We calculate the effective hole mass and band gap of 6 crystals that contain strontium with PBEsol, running Quantum ESPRESSO, and collect the results in this table. The mean atomic mass column needs only the formula of each crystal, not a calculation.

```
crystal	mean atomic mass (u)	hole mass (mₑ)	band gap (eV)
SrCaTi2O6 (P4mm)	31.94	1.358	1.84
SrIn2Se4 (Cccm)	90.45	0.624	1.65
Sr5Se4O (I4/mmm)	77.00	0.451	1.75
BaSrHgP2 (Cmc2_1)	97.50	0.249	0.40
Sr5As3H (P6_3/mcm)	73.76	0.206	0.59
SrPb3S4 (Pm-3m)	104.68	0.117	0.30
```

The table's largest band gap belongs to SrCaTi2O6 (1.84 eV), its smallest to SrPb3S4 (0.30 eV). The band gap and the effective hole mass tend to rise together: a larger band gap usually comes with a larger effective hole mass. Sr5Se4O breaks the pattern relative to SrIn2Se4. Its band gap is larger (1.75 eV against 1.65 eV), while its effective hole mass is smaller (0.451 mₑ against 0.624 mₑ).